Below are the basal-plane lattice thermal conductivity at 300 K, elastic constant C44, refractive index and entropy at 298 K for 6 crystals that contain sulfur, calculated with PBEsol as implemented in VASP.

```
crystal	structure	basal-plane lattice thermal conductivity at 300 K (W/(m K))	C44 (GPa)	long-wavelength refractive index	entropy at 298 K (J/(K·mol of atoms))
MgCdSeS	P3m1	9	13.8	2.361	34.88
SiS2	I-42d	9	32.6	2.343	23.84
Zn2CdS3	I-4m2	15	36.6	2.492	31.74
BPS4	I-4	15	45.9	2.572	20.74
BeS	wurtzite	154	54.2	2.325	15.23
MgZn2Se2S	I-4m2	13	28.7	2.452	33.16
```

Of all the entries, BPS4 shows the highest refractive index (2.572) and BeS the lowest (2.325). The refractive index does not follow the entropy at 298 K in any clear way in this set.